# Results for crystals that contain sulfur: minimum direct gap and effective hole mass

Calculated values of minimum direct gap and effective hole mass are given below for 10 crystals that contain sulfur. All calculations were performed with r2SCAN+rVV10 in VASP. The geometries used here were obtained from an earlier relaxation with r2SCAN+D3(BJ).

```
crystal           minimum direct gap (eV)  hole mass (mₑ)
Al4Se3S (P3m1)                      2.678           0.538
WS2 (P6_3/mmc)                      1.896           0.639
Ga4SeS3 (Cm)                        1.815           0.411
WMoTeS3 (Pm)                        1.651           0.888
WMoSe2S2 (Cm)                       1.602           0.779
Mo4Se3S5 (Cm)                       1.471           0.803
W4TeSe4S3 (Cm)                      1.298           0.854
Ga3In5Se5S3 (Pm)                    1.059           0.301
WMo3Se4S4 (P3m1)                    1.012           0.943
ZrHfSe3S (Cm)                       0.771           0.299
```

At the top of the range in minimum direct gap stands Al4Se3S with 2.678 eV. At the bottom stands ZrHfSe3S with 0.771 eV. No clear relation between the minimum direct gap and the effective hole mass is seen in this table.

The synthesis of all of these crystals is not shown to be possible by such calculations. Some exist only on paper.